Films with (110) faces, density of states near the Fermi level, mean nearest-neighbour distance, work function and surface energy

Data: density of states near the Fermi level, mean nearest-neighbour distance, work function and surface energy of 12 films with (110) faces, each value calculated in Quantum ESPRESSO with PBEsol.

```
crystal,crystal structure,film,DOS within 0.2 eV of the Fermi level (states/eV per atom),mean nearest-neighbour distance (Å),work function (eV),surface energy (J/m²)
LiAg2Sn(110),Heusler,4.6 Å,0.340,2.777,4.0,0.724
Li2InPd(110),F-43m,4.5 Å,0.358,2.641,3.7,0.862
AlCu(110),P4/mmm,3.9 Å,0.387,2.536,4.5,1.325
ZrTiSi4(110),F222,4.2 Å,0.437,2.460,3.6,2.016
CoNiSi2(110),P4/mmm,5.9 Å,0.522,2.341,4.9,1.029
CoSi2(110),fluorite,7.5 Å,0.637,2.285,5.0,1.990
FeCo(110),CsCl type,11.9 Å,0.637,2.394,5.0,2.639
Mn2CoAu(110),P4/mmm,6.3 Å,0.714,2.506,4.6,1.874
ScZrCu2(110),P4/mmm,9.0 Å,1.174,2.640,3.7,1.519
NiRu3(110),Pmmm,6.5 Å,1.196,2.541,5.2,2.509
Ta2V(110),I4/mmm,6.7 Å,1.304,2.643,4.8,2.607
Ti(110),fcc,22.9 Å,1.622,2.819,3.4,2.078
```

- In the table, FeCo(110) has the highest surface energy, at 2.639 J/m², and LiAg2Sn(110) has the lowest surface energy, at 0.724 J/m².
- Crystals with a higher density of states near the Fermi level mostly have a higher surface energy as well.
- An exception: ScZrCu2(110), with a higher density of states near the Fermi level than ZrTiSi4(110) (1.174 states/eV per atom against 0.437 states/eV per atom), has a surface energy of 1.519 J/m², which is lower than the 2.016 J/m² of ZrTiSi4(110).
- Ti(110) and FeCo(110) deviate too: the higher density of states near the Fermi level belongs to Ti(110) (1.622 states/eV per atom, against 0.637 states/eV per atom for FeCo(110)), but so does the lower surface energy (2.078 J/m², against 2.639 J/m²).
- The density of states near the Fermi level is almost equal for ScZrCu2(110) and NiRu3(110), at 1.174 states/eV per atom and 1.196 states/eV per atom. Their surface energy differs clearly: 1.519 J/m² against 2.509 J/m².